Longitudinal speed of sound, maximum zone-centre phonon frequency without LO shift, minimum optical phonon frequency and bulk modulus for a set of crystals of space group C2/m

The table below lists the longitudinal speed of sound, maximum zone-centre phonon frequency without LO shift, minimum optical phonon frequency and bulk modulus of 20 crystals of space group C2/m, calculated with PET-OMat-S in UPET.

| crystal | longitudinal speed of sound (km/s) | max. phonon at Γ, no LO shift (cm⁻¹) | min. optical phonon at Γ (cm⁻¹) | bulk modulus (GPa) |
|---|---|---|---|---|
| HfMo2N3 | 7.04 | 570.64 | 117 | 293.91 |
| Nb5C2N3 | 7.71 | 648.19 | -74 | 281.88 |
| TiTaV2C4 | 8.03 | 706.54 | 146 | 278.24 |
| Ti3Ta2NbC6 | 7.70 | 697.75 | 120 | 271.64 |
| Hf2Ti3CN4 | 7.15 | 698.06 | 143 | 250.15 |
| HfTa4NbC4 | 5.61 | 668.38 | 90 | 238.49 |
| Sc4AlInN6 | 8.43 | 659.57 | 124 | 192.24 |
| Sc5In2N7 | 7.88 | 601.40 | 108 | 180.95 |
| ZrHfCo4Si4 | 6.39 | 498.09 | 97 | 179.84 |
| HfW2Si6 | 6.15 | 393.38 | 113 | 172.45 |
| Fe2NiPt | 4.76 | 248.48 | 115 | 167.08 |
| MnFe6 | 5.63 | 304.96 | 165 | 150.65 |
| Al4Cu5Ir | 4.69 | 369.07 | 75 | 121.38 |
| Ba3MoO6 | 4.47 | 709.55 | 65 | 89.00 |
| Ni3P2Cl2 | 5.12 | 370.35 | -48 | 85.44 |
| Ta2NiSnO8 | 4.48 | 908.14 | 98 | 72.67 |
| Al8Sn3C3 | 5.02 | 719.25 | -284 | 70.50 |
| MnCoSb6 | 4.15 | 259.36 | 65 | 62.06 |
| Sr3Ir2S7 | 3.87 | 377.00 | -147 | 61.80 |
| CaScGa8 | 3.86 | 244.11 | 34 | 56.55 |

The longitudinal speed of sound is highest for Sc4AlInN6 and lowest for CaScGa8, with values of 8.43 km/s and 3.86 km/s. Taken as a whole, the table shows a tendency for the longitudinal speed of sound to be higher in crystals whose bulk modulus is higher. For HfMo2N3 (bulk modulus 293.91 GPa, longitudinal speed of sound 7.04 km/s) and Sc4AlInN6 (bulk modulus 192.24 GPa, longitudinal speed of sound 8.43 km/s), the tendency fails: the higher bulk modulus belongs to HfMo2N3, yet its longitudinal speed of sound is lower. Hf2Ti3CN4 and Sc5In2N7 form a further exception. The bulk modulus of Hf2Ti3CN4 is higher (250.15 GPa versus 180.95 GPa), while its longitudinal speed of sound (7.15 km/s) is lower than that of Sc5In2N7 (7.88 km/s). Among the 5 crystals that contain nitrogen, the longitudinal speed of sound averages 7.64 km/s, while the others average 5.33 km/s. The phonon frequencies are listed in the table below. Imaginary frequencies are written as negative numbers, and any of them means that the structure is not stable in this form.